Each row gives the calculated band gap, mean nearest-neighbour distance and density for one of 8 crystals that contain sulfur. The calculations used PBEsol, run in SIESTA 5.4.2. Calculations with PBEsol typically give band gaps smaller than those measured.

```
crystal          band gap (eV)  mean nearest-neighbour distance (Å)  density (g/cm³)
Mg3Zn5S8 (Pm)            2.544                                2.353             3.17
Li4Sn2S5O (Cm)           1.571                                2.260             3.04
Na2PtS2 (Immm)           0.527                                2.599             5.17
Cd5Te4S (R3m)            0.323                                2.727             5.66
PbSnS2 (P4/mmm)          0.000                                2.932             6.42
CoSbS3 (P4mm)            0.000                                2.278             4.93
Ti2SO3 (Amm2)            0.000                                2.023             4.01
ZrS (wurtzite)           0.000                                2.470             4.89
```

No crystal in the table exceeds the mean nearest-neighbour distance of PbSnS2, which is 2.932 Å. None falls below that of Ti2SO3, which is 2.023 Å. Where the mean nearest-neighbour distance is larger, the density is mostly higher too.

The trend does not hold for Mg3Zn5S8 against CoSbS3. Although Mg3Zn5S8 has a larger mean nearest-neighbour distance, 2.353 Å compared with 2.278 Å, its density of 3.17 g/cm³ is lower than the 4.93 g/cm³ of CoSbS3. Li4Sn2S5O and CoSbS3 are close in mean nearest-neighbour distance, at 2.260 Å and 2.278 Å, yet well apart in density, at 3.04 g/cm³ and 4.93 g/cm³.